The energy above the bulk, work function, mean nearest-neighbour distance and layer spacing reported here for 10 sheets that contain tellurium are calculated values. I obtained them with r2SCAN+D3(BJ), as implemented in VASP 6.6.1, and list them in the table.

\begin{tabular}{lrrrrr}
\hline
crystal & form & energy above the bulk (J/m²) & work function (eV) & mean nearest-neighbour distance (Å) & layer spacing (Å) \\
\hline
In2Te3 & 3 layers & 0.353 & 5.503 & 2.9276 & 9.7543 \\
TaPtTe5 & 2 layers & 0.416 & 4.830 & 2.7219 & 6.7677 \\
ZrSnTe4 & 2 layers & 0.320 & 5.444 & 2.9102 & 6.8254 \\
ZrHfTe2Se2 & 2 layers & 0.352 & 5.052 & 2.7398 & 6.5879 \\
HfTaTe4 & 4 layers & 0.411 & 4.572 & 2.8175 & 6.7900 \\
PtTe & 3 layers & 0.762 & 4.700 & 2.5962 & 6.7431 \\
Ti2PTe2 & 2 layers & 0.443 & 5.016 & 2.5921 & 9.6523 \\
TaIrTe4 & 2 layers & 0.442 & 4.511 & 2.6937 & 6.7583 \\
VTe2 & 2 layers & 0.449 & 4.991 & 2.7134 & 6.7717 \\
NbWTe4 & 2 layers & 0.477 & 5.102 & 2.7334 & 6.9335 \\
\hline
\end{tabular}

I observe a general tendency for the energy above the bulk to be lower in crystals whose mean nearest-neighbour distance is larger, with some exceptions. The trend breaks down for NbWTe4 relative to TaIrTe4. Its mean nearest-neighbour distance is larger, at 2.7334 Å against 2.6937 Å, but its energy above the bulk is higher, at 0.477 J/m² against 0.442 J/m². Although the mean nearest-neighbour distance is almost equal for PtTe (2.5962 Å) and Ti2PTe2 (2.5921 Å), the energy above the bulk is 0.762 J/m² for the former and 0.443 J/m² for the latter.